Point defects in crystals that contain aluminium: outward shift of the neighbours and maximum shift of a host atom

The outward shift of the neighbours and maximum shift of a host atom below were calculated for 8 point defects in crystals that contain aluminium with MACE-MPA-0, using MACE 0.3.16.

\begin{tabular}{lrrrr}
\hline
crystal & crystal structure & defect & mean outward shift of neighbours (Å) & max. shift of a host atom (Å) \\
\hline
Al2CdSe4 & spinel & Cd-on-Se antisite, cell of 28 atoms & 0.189 & 0.27 \\
Al3As2P & Imm2 & Al-on-As antisite, cell of 30 atoms & 0.094 & 0.12 \\
Al2PN & R-3m & Al-on-P antisite, cell of 28 atoms & 0.085 & 0.31 \\
AlGa5As3P3 & Cm & Al-on-P antisite (site 3 of 3), cell of 36 atoms & 0.077 & 0.08 \\
Al4C3 & R-3m & Al vacancy (site 1 of 2), cell of 27 atoms & 0.052 & 0.16 \\
Al5NiCu & R3m & Ni-on-Cu antisite, cell of 28 atoms & -0.023 & 0.05 \\
ZnAlInSe4 & I-4 & Al-on-In antisite, cell of 35 atoms & -0.190 & 0.19 \\
AlInAs2 & R3m & Al vacancy (site 1 of 2), cell of 31 atoms & -0.196 & 0.31 \\
\hline
\end{tabular}

Here maximum shift of a host atom says little about outward shift of the neighbours.